Calculated values of band gaps for crystals that contain selenium

For 8 crystals that contain selenium, the following table gives the band gaps. These values come from calculations with LDA+U, carried out in GPAW. Before these calculations, the crystal structures had been relaxed with a different method, namely r2SCAN. Mean atomic mass is included for comparison, but it comes from the formula and not from the calculations.

\begin{tabular}{lrr}
\hline
crystal & mean atomic mass (u) & band gap (eV) \\
\hline
Mn2SeSO8 (Amm2) & 29.1 & 2.0 \\
MnSeO4 (Cmcm) & 33.0 & 1.4 \\
Fe2Se3O9 (P6\_3/m) & 35.2 & 1.6 \\
Sr2NiSeO6 (I4/m) & 40.9 & 0.9 \\
AlGaCu2Se2O2 (C2) & 51.7 & 0.0 \\
AlGaCu2Se2S2 (C2) & 55.7 & 1.2 \\
NbVMo2Se8 (P2/m) & 80.6 & 0.0 \\
CuBiSeO (P4/nmm) & 91.9 & 0.4 \\
\hline
\end{tabular}

If we separate out the 3 crystals that contain copper, their mean band gap is 0.5 eV, while the others average 1.2 eV. On the whole, the band gap and the mean atomic mass move in opposite directions: where the band gap is larger, the mean atomic mass is mostly lower, with some exceptions. A counterexample is provided by CuBiSeO, whose band gap of 0.4 eV is larger than the 0.0 eV of AlGaCu2Se2O2, while its mean atomic mass (91.9 u) is nevertheless higher than the 51.7 u of AlGaCu2Se2O2.